This table collects the density of states near the Fermi level and mean nearest-neighbour distance of 6 sheets that contain selenium. The values come from LDA calculations carried out in GPAW.

| crystal | DOS within 0.2 eV of the Fermi level (states/eV per atom) | mean nearest-neighbour distance (Å) |
|---|---|---|
| NbTeSe | 1.022 | 2.63 |
| TaTeSe | 0.946 | 2.63 |
| VTeSe | 0.685 | 2.51 |
| ZrMoTe2Se2 | 0.615 | 2.62 |
| TiTeSe | 0.452 | 2.57 |
| Ge2Se3S | 0.282 | 2.47 |

Crystals with a larger mean nearest-neighbour distance tend to have a higher density of states near the Fermi level as well. Compare ZrMoTe2Se2 and VTeSe. The mean nearest-neighbour distance is larger for ZrMoTe2Se2 (2.62 Å) than for VTeSe (2.51 Å), while the density of states near the Fermi level is lower for ZrMoTe2Se2 (0.615 states/eV per atom) than for VTeSe (0.685 states/eV per atom). The density of states near the Fermi level ranges from 0.282 states/eV per atom for Ge2Se3S to 1.022 states/eV per atom for NbTeSe.